### Crystals that contain calcium: minimum direct gaps

For 17 crystals that contain calcium, the minimum direct gaps were calculated with VASP at the SCAN level and are given in the table. Before the calculations, the structures were relaxed using PBEsol. The column of mean atomic mass is derived from the formula of each crystal rather than calculated.

```
crystal,minimum direct gap (eV),mean atomic mass (u)
BaCaTi2O6 (Amm2),3.2,37
CaZr2PbO6 (P4/mmm),3.2,53
SrCaSn2O6 (P4/mmm),2.3,46
CaGeO3 (R-3c),3.4,32
Ca2Ta2O7 (Fd-3m),2.6,50
CaHf2PbO6 (P4mm),3.9,70
CaSn2PbO6 (P4mm),2.8,58
CaAsO3 (Fm-3m),1.9,33
SrCaZr2O6 (P4/mmm),4.2,41
CaTi2PbO6 (Pmm2),3.0,44
Ca3SbN (Pm-3m),0.6,51
CaZr2PbO6 (Pmm2),3.6,53
Ca5S4O (I4/mmm),2.6,34
Ca2SbBr (P-6m2),1.7,70
CaLi2SiO4 (I-42m),6.6,18
BaCaZr2O6 (P4/mmm),3.9,46
SrCaHf2O6 (P4/mmm),4.3,58
```

Comparing the mean atomic mass with the minimum direct gap for these crystals gives no clear relation. The minimum direct gap ranges from 0.6 eV for Ca3SbN to 6.6 eV for CaLi2SiO4.